**Results for films with (010) faces: ionisation energy and minimum direct gap**

The ionisation energy and minimum direct gap of 7 films with (010) faces were computed in CP2K at the LDA level and are listed here. Before these calculations, all structures had been relaxed with PBEsol.

```
crystal          crystal structure    film  ionisation energy (eV)  minimum direct gap (eV)
ScAl2InO6(010)              P2_1/c   7.7 Å                   6.554                      2.3
MgZn3O4(010)                    Cm   6.5 Å                   6.244                      1.8
Al3InN4(010)                    Cm   8.0 Å                   5.720                      1.6
ZnGeN2(010)                 P2_1/c   9.6 Å                   6.159                      1.6
Al5InAs3P3(010)                 Cm  17.9 Å                   5.365                      1.5
Ga4SbAsP2(010)                  Cm   8.0 Å                   5.122                      1.3
TiGeO4(010)                   Cmmm   9.6 Å                   7.743                      0.6
```

The minimum direct gap ranges from 0.6 eV for TiGeO4(010) to 2.3 eV for ScAl2InO6(010). The ionisation energy and the minimum direct gap vary here without an evident connection. The 3 crystals that contain indium have a mean minimum direct gap of 1.8 eV, the others one of 1.3 eV.